**Calculated elastic constant C44, Poisson's ratio, minimum optical phonon frequency and Young's modulus of crystals of space group P3m1**

Using UPET with PET-OMAD-S, we computed the elastic constant C44, Poisson's ratio, minimum optical phonon frequency and Young's modulus of 10 crystals of space group P3m1, and the table reports the results.

| crystal | C44 (GPa) | Poisson's ratio | min. optical phonon at Γ (cm⁻¹) | Young's modulus (GPa) |
|---|---|---|---|---|
| ZrTaWC3 | 210.60 | 0.27 | 99.57 | 411.97 |
| HfNbWC3 | 201.16 | 0.27 | 96.42 | 403.83 |
| TaV5CN5 | 182.91 | 0.28 | 92.22 | 383.07 |
| TiW3C2N2 | 179.01 | 0.25 | 90.01 | 495.84 |
| ZrHf2MoN4 | 127.67 | 0.28 | 79.69 | 330.34 |
| Zr2Ta2CN | 58.13 | 0.31 | 52.37 | 207.29 |
| InCuAu2 | 33.67 | 0.41 | 51.23 | 62.48 |
| Al3Cu3Ir2 | 18.72 | 0.41 | 24.90 | 79.07 |
| Hg3SeS2 | 11.88 | 0.38 | 18.90 | 38.34 |
| GeSnPb4 | 10.25 | 0.36 | 12.93 | 27.51 |

Of all entries, ZrTaWC3 shows the highest minimum optical phonon frequency and GeSnPb4 the lowest, at 99.57 cm⁻¹ and 12.93 cm⁻¹ respectively. Sorted by minimum optical phonon frequency, the crystals appear in exactly the same order as when sorted by elastic constant C44, without exception. The 5 crystals that contain carbon have a mean minimum optical phonon frequency of 86.12 cm⁻¹, the others one of 37.53 cm⁻¹.